Below are 18 films that contain cobalt with their mean nearest-neighbour distance and surface energy. Each value was computed in UPET 0.3.1 at the PET-OMat-S level.

| crystal | crystal structure | film | mean nearest-neighbour distance (Å) | surface energy (J/m²) |
|---|---|---|---|---|
| FeCoB2(100) | Pmn2_1 | 4.5 Å | 1.940 | 3.00 |
| CaCo2P2(100) | I4/mmm | 3.9 Å | 2.230 | 1.27 |
| CoNiSi2(100) | Pmn2_1 | 9.5 Å | 2.253 | 1.91 |
| CoPtSi4(11-20) | R-3m | 3.9 Å | 2.296 | 1.28 |
| CoPtSi2(010) | Pmc2_1 | 17.7 Å | 2.302 | 1.96 |
| MnCoSi(010) | Pnma | 3.6 Å | 2.351 | 2.23 |
| CoNiSi2As2(11-20) | R3m | 8.2 Å | 2.352 | 0.76 |
| CoPdSi2(001) | P2_1 | 13.8 Å | 2.356 | 1.07 |
| CoSe2(001) | Pa-3 | 5.8 Å | 2.360 | 0.34 |
| FeCo2Pt(010) | C2/m | 5.2 Å | 2.414 | 2.19 |
| FeCo4(001) | Immm | 12.6 Å | 2.422 | 2.42 |
| ZrTiCoSi2(100) | I-4m2 | 3.8 Å | 2.430 | 1.72 |
| Co3Ag(100) | Pmmn | 8.2 Å | 2.456 | 1.56 |
| Co3Mo(10-10) | P6_3/mmc | 13.3 Å | 2.462 | 2.83 |
| Co2CuPt(110) | Pmmm | 4.2 Å | 2.464 | 1.64 |
| Fe2CoAu(110) | Pmmm | 6.5 Å | 2.465 | 1.53 |
| Ga2Co(001) | P4/mmm | 11.4 Å | 2.488 | 0.98 |
| Nb2CoCuSn2(11-20) | P3m1 | 8.7 Å | 2.554 | 1.35 |

The surface energy spans from 0.34 J/m² for CoSe2(001) to 3.00 J/m² for FeCoB2(100). Sorting by surface energy does not sort the mean nearest-neighbour distance in any clear way. Among the 4 crystals that contain iron, the mean surface energy is 2.29 J/m². Among the others it is 1.49 J/m².